# Crystals that contain gallium: volume per atom, band gap and formation energy

Using PBE+D3 as implemented in GPAW, we obtain the volume per atom, band gap and formation energy of 10 crystals that contain gallium, shown in the table.

| crystal | volume per atom (Å³) | band gap (eV) | formation energy (eV/atom) |
|---|---|---|---|
| GaTe (P6_3mc) | 31.01 | 0.25 | −0.37 |
| Li2GaPb (P4/mmm) | 18.54 | 0.00 | −0.29 |
| Ga4SbAs2P (I-42m) | 24.12 | 0.38 | −0.31 |
| GaCuI4 (P2/m) | 31.58 | 0.00 | −0.51 |
| Ga3InSb4 (P-43m) | 30.79 | 0.00 | −0.15 |
| GaInSeS (P-6m2) | 25.81 | 0.54 | −0.59 |
| SrAl3Ga (Cmme) | 21.98 | 0.00 | −0.30 |
| Ga4SbAs3 (Amm2) | 24.95 | 0.00 | −0.29 |
| GaSe (P6_3mc) | 25.19 | 0.73 | −0.61 |
| GaS (P6_3mc) | 22.19 | 1.50 | −0.73 |

- The data show a broad trend in which the formation energy is lower where the band gap is larger.
- Compared with GaCuI4, Ga4SbAs2P has a larger band gap (0.38 eV against 0.00 eV) but a higher formation energy (−0.31 eV/atom against −0.51 eV/atom), contrary to the trend.
- Along GaS 1.50 eV, GaSe 0.73 eV, GaTe 0.25 eV, one element descends its group and the band gap falls with each step.

PBE+D3 usually underestimates band gaps relative to measurement.